## Calculated Fermi velocity, lattice parameter a, density and density of states near the Fermi level of crystals with the rock-salt structure that contain carbon

In the table, 8 crystals with the rock-salt structure that contain carbon are listed together with their Fermi velocity, lattice parameter a, density and density of states near the Fermi level, obtained from PBE calculations performed in GPAW 26.7.0.

| crystal | mean Fermi velocity (×10⁵ m/s) | a (Å) | density (g/cm³) | DOS within 0.2 eV of the Fermi level (states/eV per atom) |
|---|---|---|---|---|
| TiC | 5.71 | 4.336 | 4.880 | 0.150 |
| NbC | 8.03 | 4.478 | 7.761 | 0.370 |
| InC | 7.63 | 4.819 | 7.526 | 0.534 |
| VC | 4.57 | 4.168 | 5.774 | 0.578 |
| MoC | 5.71 | 4.365 | 8.620 | 0.649 |
| NiC | 5.07 | 4.068 | 6.976 | 0.657 |
| ScC | 5.64 | 4.678 | 3.695 | 0.707 |
| CrC | 2.52 | 4.106 | 6.141 | 0.976 |

A broad positive relation between Fermi velocity and lattice parameter a is observed: a higher Fermi velocity mostly goes with a larger lattice parameter a. A counterexample is TiC, whose Fermi velocity (5.71 ×10⁵ m/s) is higher than that of ScC (5.64 ×10⁵ m/s) but whose lattice parameter a (4.336 Å) is smaller than the value for ScC (4.678 Å). The smallest lattice parameter a was calculated for NiC, 4.068 Å, whereas InC reaches the largest lattice parameter a in the set, 4.819 Å.